# Transverse speed of sound and mean nearest-neighbour distance for a set of crystals that contain iron

The transverse speed of sound and mean nearest-neighbour distance listed here for 15 crystals that contain iron are calculated values (PET-OMat-S, UPET 0.3.1). Mean atomic masses come from the chemical formulas, not from the calculations.

| crystal | structure | transverse speed of sound (km/s) | mean nearest-neighbour distance (Å) | mean atomic mass (u) |
|---|---|---|---|---|
| FeBC | P6_3mc | 4.5 | 1.7539 | 26.2 |
| FeWB8 | C2/m | 5.3 | 1.8198 | 32.6 |
| Fe3Co3Pb2C2 | P-4m2 | 2.4 | 2.1102 | 78.3 |
| Fe7CoB4 | Cmm2 | 4.1 | 2.1419 | 41.1 |
| MnFe3 | Pmm2 | 3.9 | 2.4076 | 55.6 |
| MnFe6 | C2/m | 3.2 | 2.4453 | 55.7 |
| Mn5Fe4Co6Ni | Fmmm | 3.5 | 2.4712 | 56.9 |
| Fe2Ni9Pt | Cmmm | 3.0 | 2.4761 | 69.6 |
| MnFeCo2Ni2 | P4mm | 2.8 | 2.4830 | 57.7 |
| FeCo2Pd2 | R3m | 1.7 | 2.5399 | 77.3 |
| MnFeCo3Pt3 | P4mm | 2.5 | 2.5411 | 109.1 |
| FeCoNi4Pt3 | Cm | 2.5 | 2.5560 | 103.9 |
| VFeBi | half-Heusler | 1.6 | 2.5709 | 105.3 |
| Fe3Pt | Cu3Au type | 1.8 | 2.6432 | 90.7 |
| CeFeRu | Imma | 1.4 | 2.6582 | 99.0 |

The transverse speed of sound is highest for FeWB8 (5.3 km/s) and lowest for CeFeRu (1.4 km/s). On the whole, the mean atomic mass is lower for crystals whose transverse speed of sound is higher.

The tendency fails for MnFeCo3Pt3 compared with FeCo2Pd2. Its transverse speed of sound is higher (2.5 km/s against 1.7 km/s), but its mean atomic mass is higher (109.1 u against 77.3 u). Crystals that contain boron (3 in the table) average 4.6 km/s in transverse speed of sound, while the others average 2.5 km/s.